For 11 films with (001) faces that contain oxygen, the maximum atomic spin moment and band gap come from calculations with r2SCAN in VASP 6.6.1. The table collects them.

```
crystal,crystal structure,film,max. spin moment of an atom (μB),band gap (eV)
TaFeO4(001),P2_1/c,5.1 Å,4.1,1.3
LiFeO2(001),I4_1/amd,4.1 Å,3.9,0.0
Sr2FeO3(001),Immm,12.4 Å,3.6,0.0
YCrO3(001),Pnma,10.4 Å,2.8,1.4
Sr2CrO4(001),I4/mmm,18.8 Å,2.0,0.0
MgNiO2(001),–,"8 Å, Ni at the surface",1.7,0.7
VO2(001),P4_2/mnm,5.6 Å,1.1,0.0
Sr2VO4(001),I4/mmm,6.3 Å,1.0,0.0
NbNiO4(001),P2/c,9.9 Å,0.9,0.5
Zn2CuAs2O8(001),P-1,18.8 Å,0.7,1.5
Nb2Cu3O8(001),P-1,17.3 Å,0.7,0.7
```

The data give no clear trend between the maximum atomic spin moment and the band gap. The mean maximum atomic spin moment is 3.9 μB for the 3 crystals that contain iron, and 1.4 μB for the others.